## Debye temperature, shear modulus and lattice parameter a in crystals of space group Pmma, computed values

This table holds the Debye temperature, shear modulus and lattice parameter a of 7 crystals of space group Pmma. The numbers come from EAM calculations run in LAMMPS. The column with mean atomic mass is not a result of the calculations. It follows directly from the formula.

| crystal | mean atomic mass (u) | elastic Debye temperature (K) | shear modulus (GPa) | a (Å) |
|---|---|---|---|---|
| CoPt | 127.0 | 255.17 | 51.9 | 4.190 |
| ZrAlFe4 | 56.9 | 475.46 | 80.9 | 4.875 |
| FeCoNi2 | 58.0 | 406.63 | 64.1 | 5.017 |
| Fe2CoNi4Pd | 64.0 | 366.94 | 56.5 | 5.099 |
| FeNi2Pt | 92.1 | 299.49 | 53.8 | 5.111 |
| Fe4Co2NiPd | 63.3 | 324.46 | 43.0 | 5.143 |
| FeNi2Au | 92.6 | 248.61 | 36.2 | 5.329 |

Compare the mean atomic mass and Debye temperature columns. Mostly, where the mean atomic mass is higher, the Debye temperature is lower. Compare CoPt (mean atomic mass 127.0 u, Debye temperature 255.17 K) with FeNi2Au (mean atomic mass 92.6 u, Debye temperature 248.61 K). CoPt has the higher mean atomic mass, yet the higher Debye temperature. FeNi2Au has the lowest Debye temperature of all entries. ZrAlFe4 has the highest Debye temperature.